### Results for point defects in crystals that contain palladium, substitution energy and change in volume per atom

Here are calculated values for 10 point defects in crystals that contain palladium, covering substitution energy and change in volume per atom, obtained with PBEsol using VASP 6.6.1.

```
crystal    crystal structure                      defect  substitution energy (eV)  change in volume (%)
Pd4Pt2Si3               Amm2  Zn-doped, cell of 36 atoms                      1.18                 0.181
PdSe2                   Pa-3  Au-doped, cell of 24 atoms                      1.06                 1.700
In3Au2Pd                Cmmm  Pt-doped, cell of 36 atoms                      0.32                 0.077
PdS                   P4_2/m  Se-doped, cell of 32 atoms                      0.29                 0.961
Ti5Pd3Si8                 Pm  Ni-doped, cell of 32 atoms                      0.24                -0.951
PdSb               NiAs type  Pt-doped, cell of 32 atoms                      0.05                 0.127
AuPd2Sn2                P3m1  In-doped, cell of 30 atoms                     -0.03                -0.259
NiPd                 WC type  Co-doped, cell of 36 atoms                     -0.04                 0.013
PdGe                    Pnma  Si-doped, cell of 32 atoms                     -0.21                -0.485
PdIrGe                P4/nmm  Al-doped, cell of 24 atoms                     -0.41                -0.142
```

Of all the entries, Zn-doped Pd4Pt2Si3 shows the highest substitution energy (1.18 eV) and Al-doped PdIrGe the lowest (-0.41 eV). There is a general tendency for the substitution energy to be higher where the change in volume per atom is larger, with some exceptions. The trend breaks for Co-doped NiPd relative to Ni-doped Ti5Pd3Si8, where a larger change in volume per atom (0.013 % rather than -0.951 %) comes with a substitution energy that is lower, namely -0.04 eV rather than 0.24 eV. All defects here are neutral, with energies given for atoms exchanged with the pure elements.